Calculated surface energy and mean nearest-neighbour distance of films with (110) faces that contain antimony

The surface energy and mean nearest-neighbour distance of the 6 films with (110) faces that contain antimony in the following table are calculated values, obtained with PET-OMat-S+D3(BJ) as implemented in UPET.

```
crystal          crystal structure    film  surface energy (J/m²)  mean nearest-neighbour distance (Å)
Ti2GaPt2Sb(110)              I-42d   6.4 Å                    2.1                               2.5575
RhSb3(110)                    Im-3  16.3 Å                    1.3                               2.5891
GaSb(110)              zinc blende  17.1 Å                    0.7                               2.6521
ZnSnSb2(110)                 I-42d   9.0 Å                    0.6                               2.6910
Hf2InPt2Sb(110)              I-42d   6.7 Å                    2.0                               2.7010
InSb(110)              zinc blende   4.7 Å                    0.5                               2.8233
```

The surface energy and the mean nearest-neighbour distance tend to move in opposite directions: where the surface energy is higher, the mean nearest-neighbour distance is mostly smaller. The tendency does not hold for every pair. Hf2InPt2Sb(110) has the higher surface energy (2.0 J/m² against 0.7 J/m² for GaSb(110)), yet its mean nearest-neighbour distance of 2.7010 Å is larger than that of GaSb(110), at 2.6521 Å. Of all the crystals in the table, InSb(110) shows the largest mean nearest-neighbour distance (2.8233 Å) and Ti2GaPt2Sb(110) the smallest (2.5575 Å).